## Results for crystals of space group I-4m2 that contain arsenic: maximum zone-centre phonon frequency without LO shift and volume per atom

With PET-OMat-S in UPET 0.3.1, the maximum zone-centre phonon frequency without LO shift and volume per atom were calculated for 19 crystals of space group I-4m2 that contain arsenic, and the table collects the results. The column of mean atomic mass is derived from the formula rather than calculated.

| crystal | max. phonon at Γ, no LO shift (cm⁻¹) | volume per atom (Å³) | mean atomic mass (u) |
|---|---|---|---|
| GaIn2SbAs2 | 217.7 | 29.79 | 95.2 |
| KMnIrAs2 | 258.1 | 21.64 | 87.2 |
| SnAs2Se4 | 152.5 | 25.00 | 83.5 |
| AlSb2As3 | 316.4 | 29.69 | 82.5 |
| BaNiCuAs2 | 214.3 | 20.73 | 81.9 |
| BaCoNiAs2 | 246.8 | 20.23 | 81.0 |
| Ga3In2As4P | 312.4 | 25.48 | 76.9 |
| Ga7SbAs6 | 260.5 | 24.68 | 75.7 |
| Al2CuAsTe2 | 352.9 | 26.41 | 74.6 |
| SrNiCuAs2 | 213.6 | 18.33 | 71.9 |
| RbFeNiAs2 | 294.1 | 21.07 | 70.0 |
| KMnRuAs2 | 268.3 | 21.64 | 69.0 |
| AlGa2As3 | 363.2 | 23.72 | 65.2 |
| Al2CuAsSe2 | 382.4 | 22.62 | 58.4 |
| Al2InAs2P | 390.8 | 24.37 | 58.3 |
| Al2InAsP2 | 411.6 | 23.45 | 50.9 |
| InB2AsP2 | 652.1 | 16.56 | 45.6 |
| Al2CuAsS2 | 432.8 | 20.22 | 42.8 |
| Al5As3P2 | 444.4 | 22.43 | 42.2 |

Where the maximum zone-centre phonon frequency without LO shift is higher, the mean atomic mass is mostly lower. The tendency does not hold for AlSb2As3 and SrNiCuAs2: the maximum zone-centre phonon frequency without LO shift of AlSb2As3 is higher (316.4 cm⁻¹ against 213.6 cm⁻¹), but its mean atomic mass, 82.5 u, is higher than that of SrNiCuAs2, 71.9 u.

KMnIrAs2 likewise departs from the trend. With a higher maximum zone-centre phonon frequency without LO shift than BaNiCuAs2 (258.1 cm⁻¹ against 214.3 cm⁻¹), it has a mean atomic mass that is higher, 87.2 u against 81.9 u. The series Al2CuAsS2 432.8 cm⁻¹, Al2CuAsSe2 382.4 cm⁻¹, Al2CuAsTe2 352.9 cm⁻¹ changes one element down a group, and the maximum zone-centre phonon frequency without LO shift decreases at each step. At the extremes of maximum zone-centre phonon frequency without LO shift stand InB2AsP2 with 652.1 cm⁻¹ and SnAs2Se4 with 152.5 cm⁻¹.